Listed here are 13 crystals that contain sulfur with their mean nearest-neighbour distance and band gap. These are calculated values, obtained with MS-B86bl in VASP, not measurements. Unlike the other columns, the mean atomic mass was not calculated but simply taken from the formula.

```
crystal       structure  mean atomic mass (u)  mean nearest-neighbour distance (Å)  band gap (eV)
Ba3SeS2           P-3m1                 92.51                               3.2598           2.53
Sr3SeS2           P-3m1                 67.66                               3.0830           2.82
HgPbS2            P-4m2                117.98                               2.6733           0.71
Hg3PbS4           P-43m                117.15                               2.6320           0.74
GaS           rock salt                 50.89                               2.6245           0.00
HgS         zinc blende                116.33                               2.5850           0.00
CdS            wurtzite                 72.23                               2.5666           1.51
ZnHgSeS            P3m1                 94.25                               2.4402           0.44
GaCuSeS              Cc                 61.08                               2.3324           0.62
Ga2Cu2SeS3           C2                 55.21                               2.3196           0.80
Cu3AsS4           P-43m                 49.23                               2.2872           0.00
VCu3S4            P-43m                 46.23                               2.2460           1.23
ZrSiS4         I4_1/amd                 41.26                               2.2140           1.86
```

The mean nearest-neighbour distance hardly differs between Cu3AsS4 and VCu3S4, at 2.2872 Å and 2.2460 Å. Their band gaps, 0.00 eV and 1.23 eV, differ clearly. Knowing the mean nearest-neighbour distance of a crystal here tells one little about its band gap.